### Crystals of space group Cm that contain selenium: formation energies

Calculated values of formation energies follow for 16 crystals of space group Cm that contain selenium. Method: PBE+D3(BJ). Program: VASP. Mean atomic mass comes from the chemical formula, not from the calculations.

| crystal | mean atomic mass (u) | formation energy (eV/atom) |
|---|---|---|
| ZrHfTiSe6 | 88 | −1.2512 |
| AsPTeSe2 | 78 | −0.0183 |
| Bi5SbTe8Se | 151 | −0.2296 |
| Mo5Te3Se7 | 94 | −0.5398 |
| Zr2HfSe5S | 88 | −1.3956 |
| ReMo2Se3S3 | 79 | −0.6419 |
| InBi2SbSe6 | 113 | −0.3866 |
| Bi6Te4Se3S2 | 138 | −0.3292 |
| Sc3AsTe5Se | 93 | −0.8760 |
| As2SeS2 | 59 | −0.1683 |
| Bi4AsTe2Se2Br | 140 | −0.2748 |
| P4Se3S3 | 46 | −0.0590 |
| Hf2TeSe2S | 112 | −1.2843 |
| In8Se7S | 94 | −0.4888 |
| Ga3Se2S | 67 | −0.6083 |
| NbW3Te3Se5 | 119 | −0.4386 |

No clear link between the formation energy and the mean atomic mass appears in these results. AsPTeSe2 has the highest formation energy in the table, at −0.0183 eV/atom. Zr2HfSe5S has the lowest, at −1.3956 eV/atom. Mean formation energy: −1.3104 eV/atom for the 3 crystals that contain hafnium, −0.3892 eV/atom for the rest.